Maximum zone-centre phonon frequency without LO shift, elastic constant C12 and mean nearest-neighbour distance of crystals that contain rhodium

Each row of the table belongs to one of 8 crystals that contain rhodium and gives maximum zone-centre phonon frequency without LO shift, elastic constant C12 and mean nearest-neighbour distance, calculated with PET-MAD-S 1.6 in UPET.

<table>
<tr><th>crystal</th><th>structure</th><th>max. phonon at Γ, no LO shift (cm⁻¹)</th><th>C12 (GPa)</th><th>mean nearest-neighbour distance (Å)</th></tr>
<tr><td>Pt5Rh</td><td>P4/mmm</td><td>204</td><td>173</td><td>2.75</td></tr>
<tr><td>PtRhRu2</td><td>P4mm</td><td>216</td><td>108</td><td>2.66</td></tr>
<tr><td>TiAl2Rh</td><td>P3m1</td><td>348</td><td>59</td><td>2.62</td></tr>
<tr><td>BaRh2AsP</td><td>I4mm</td><td>331</td><td>45</td><td>2.58</td></tr>
<tr><td>Ta6PtRh</td><td>P4/mmm</td><td>193</td><td>268</td><td>2.76</td></tr>
<tr><td>Li2AlRh</td><td>F-43m</td><td>454</td><td>69</td><td>2.58</td></tr>
<tr><td>Zr2Rh2BiSb</td><td>R3m</td><td>216</td><td>100</td><td>2.71</td></tr>
<tr><td>Al5RhW2</td><td>P4/mmm</td><td>371</td><td>154</td><td>2.69</td></tr>
</table>

Looking at the maximum zone-centre phonon frequency without LO shift alone, the range runs from 193 cm⁻¹ for Ta6PtRh to 454 cm⁻¹ for Li2AlRh. As a rule, a higher maximum zone-centre phonon frequency without LO shift goes with a smaller mean nearest-neighbour distance in this table. Compare Al5RhW2 with BaRh2AsP: Al5RhW2 has the higher maximum zone-centre phonon frequency without LO shift, 371 cm⁻¹ against 331 cm⁻¹, and still its mean nearest-neighbour distance (2.69 Å) is larger than that of BaRh2AsP (2.58 Å). Taking the 3 crystals that contain aluminium as one group, their mean maximum zone-centre phonon frequency without LO shift is 391 cm⁻¹, against 232 cm⁻¹ for the rest.